Point defects in crystals that contain mercury: maximum gap near the Fermi level, change in volume per atom and distance to the site's neighbours

Here we look at 7 point defects in crystals that contain mercury. For each one, the table gives the maximum gap near the Fermi level, change in volume per atom and distance to the site's neighbours, calculated with HSE06 using VASP 6.6.1.

```json
[
  {"crystal": "HgP2", "crystal structure": "P6_3/mmc", "defect": "12.5% Ag", "max. gap near the Fermi level (eV)": 0.237, "change in volume (%)": 3.8, "mean distance to neighbours (Å)": 3.418},
  {"crystal": "HgS", "crystal structure": "zinc blende", "defect": "6.25% Cl", "max. gap near the Fermi level (eV)": 0.340, "change in volume (%)": 2.7, "mean distance to neighbours (Å)": 2.911},
  {"crystal": "CuAgHgGeTe4", "crystal structure": "I-4", "defect": "Cd-doped, cell of 40 atoms", "max. gap near the Fermi level (eV)": 0.461, "change in volume (%)": 0.3, "mean distance to neighbours (Å)": 2.866},
  {"crystal": "MgHgTe2", "crystal structure": "I-42d", "defect": "25% Ag", "max. gap near the Fermi level (eV)": 1.168, "change in volume (%)": -0.9, "mean distance to neighbours (Å)": 2.771},
  {"crystal": "Cu2HgSiTe4", "crystal structure": "I-42m", "defect": "Au-doped, cell of 40 atoms", "max. gap near the Fermi level (eV)": 0.787, "change in volume (%)": -0.9, "mean distance to neighbours (Å)": 2.734},
  {"crystal": "Ag2HgSiTe2Se2", "crystal structure": "C2", "defect": "Li-doped, cell of 32 atoms", "max. gap near the Fermi level (eV)": 0.891, "change in volume (%)": -1.2, "mean distance to neighbours (Å)": 2.688},
  {"crystal": "ZnHgSeS", "crystal structure": "Cm", "defect": "12.5% Au, −3% biaxial strain in the (10-10) plane", "max. gap near the Fermi level (eV)": 0.835, "change in volume (%)": 0.8, "mean distance to neighbours (Å)": 2.538}
]
```

The crystal with the largest distance to the site's neighbours is HgP2 with 12.5% Ag (3.418 Å), and the one with the smallest distance to the site's neighbours is ZnHgSeS with 12.5% Au (2.538 Å). In this table, a larger maximum gap near the Fermi level mostly comes with a smaller distance to the site's neighbours. We should read this as a tendency, since not every pair of crystals follows it. MgHgTe2 with 25% Ag does not follow this pattern. Its maximum gap near the Fermi level of 1.168 eV is larger than the 0.835 eV of ZnHgSeS with 12.5% Au, yet its distance to the site's neighbours, 2.771 Å, is larger than that of ZnHgSeS with 12.5% Au (2.538 Å).